## The band gap and volume per atom of crystals that contain carbon from calculation

The table below gives the band gap and volume per atom for 12 crystals that contain carbon, all of them calculated with HSE06 in VASP.

```
crystal            band gap (eV)  volume per atom (Å³)
Na2CO3 (P6_3/mcm)           6.30                10.975
Zn4PC4N7 (P1)               3.75                14.586
CuCSN (P6_3mc)              3.49                17.905
GeC (wurtzite)              3.28                11.827
CaC2 (P4_2/mnm)             3.25                17.323
GeC (P6_3mc)                3.03                11.825
ZnPCN (Fdd2)                2.64                18.632
Si7C (Pmm2)                 0.22                17.207
ZrC (rock salt)             0.00                12.909
TaC (zinc blende)           0.00                13.826
Ta3WC4 (Pm-3m)              0.00                10.794
Zr2CN (P4/mmm)              0.00                12.383
```

The volumes per atom and band gaps in the table do not vary together in any evident manner. I find a clear difference in volume per atom between GeC (wurtzite) and CaC2, 11.827 Å³ against 17.323 Å³, even though their band gaps are close at 3.28 eV and 3.25 eV.

The present results do not establish that every crystal considered here can be synthesized. Some of them are known only from calculations.